Results for films that contain chlorine: ionisation energy, electron affinity and band gap

For 11 films that contain chlorine we calculated the ionisation energy, electron affinity and band gap with PBE+D3 in GPAW, and the results are in the table below. Before these calculations, all structures were relaxed with PBEsol.

| crystal | crystal structure | film | ionisation energy (eV) | electron affinity (eV) | band gap (eV) |
|---|---|---|---|---|---|
| Ca2SbCl(11-20) | P3m1 | 9.2 Å | 4.06 | 2.7 | 1.310 |
| BaHCl(100) | – | 9 Å, Ba at the surface | 4.86 | 1.3 | 3.602 |
| BaPbH2Cl2(100) | – | 9 Å, Pb at the surface | 4.98 | 2.8 | 2.213 |
| Mg2AsCl(11-20) | R3m | 4.4 Å | 5.44 | 3.6 | 1.811 |
| BaSrH2Cl2(100) | – | 9 Å, Sr at the surface | 5.62 | 1.6 | 3.979 |
| BaCaH2Cl2(100) | – | 9 Å, Ca at the surface | 5.99 | 2.1 | 3.880 |
| LiCl(110) | rock salt | 9.0 Å | 6.30 | 1.2 | 5.106 |
| Na5Br2Cl3(001) | C2/m | 12.8 Å | 6.58 | 2.0 | 4.543 |
| Cd2H2BrClO2(11-20) | P3m1 | 9.2 Å | 6.73 | 4.0 | 2.698 |
| ZnCl2(110) | I-42d | 5.8 Å | 7.33 | 3.0 | 4.356 |
| Mg3H2Cl4(100) | I4/mmm | 14.6 Å | 7.61 | 3.5 | 4.125 |

On the whole, the band gap and the ionisation energy go up together: a larger band gap tends to come with a higher ionisation energy. BaSrH2Cl2(100) and Cd2H2BrClO2(11-20) do not follow this. The band gap of BaSrH2Cl2(100) is larger (3.979 eV versus 2.698 eV), but its ionisation energy of 5.62 eV is lower than the 6.73 eV of Cd2H2BrClO2(11-20). Likewise, LiCl(110) has the larger band gap when set against Mg3H2Cl4(100) (5.106 eV and 4.125 eV), yet its ionisation energy is lower, with 6.30 eV for LiCl(110) and 7.61 eV for Mg3H2Cl4(100). LiCl(110) comes out with the largest band gap, at 5.106 eV, while Ca2SbCl(11-20) has the smallest band gap, at 1.310 eV.